This covers 13 crystals that contain cadmium. The density, band gap and mean nearest-neighbour distance in the table were all obtained from SOGGA calculations in VASP 6.6.1.

```
crystal,structure,density (g/cm³),band gap (eV),mean nearest-neighbour distance (Å)
CdCu2SnSe4,I-42m,5.885,0.000,2.440
CdGeAs2,I-42d,5.617,0.000,2.484
CdHgO2,P4/nmm,10.574,0.000,2.351
CdCu2SnTe4,I-42m,6.196,0.000,2.606
CdO,rock salt,8.241,0.000,2.348
CdGeAsP,I2_12_12_1,5.194,0.364,2.412
ZnCdTeSe,Pmm2,5.766,0.543,2.553
MgCdO2,P4/nmm,6.153,0.667,2.118
CdGeP2,I-42d,4.685,0.947,2.377
CaCdO2,P4/nmm,5.796,1.070,2.325
Zn2CdSeS2,I-4m2,4.900,1.291,2.378
MgCdSe2,Cm,4.543,1.454,2.578
Zn3CdSeS3,R3m,4.763,1.469,2.363
```

For the 3 crystals that contain zinc, the mean band gap is 1.101 eV. For all the others it is 0.450 eV. Broadly, the crystals with a larger band gap are the ones with a lower density, though there are exceptions. MgCdO2 and CdGeAs2 go against it. The band gap of MgCdO2 is larger than that of CdGeAs2 (0.667 eV and 0.000 eV), but the density of MgCdO2 is higher: 6.153 g/cm³ compared with 5.617 g/cm³. The same thing happens with CaCdO2 and CdGeAsP. The band gap of CaCdO2 is larger than that of CdGeAsP (1.070 eV vs. 0.364 eV), yet its density is higher (5.796 g/cm³ vs. 5.194 g/cm³).

Calculations of this kind can't show whether all of these crystals can be made. A few of them exist only on paper so far.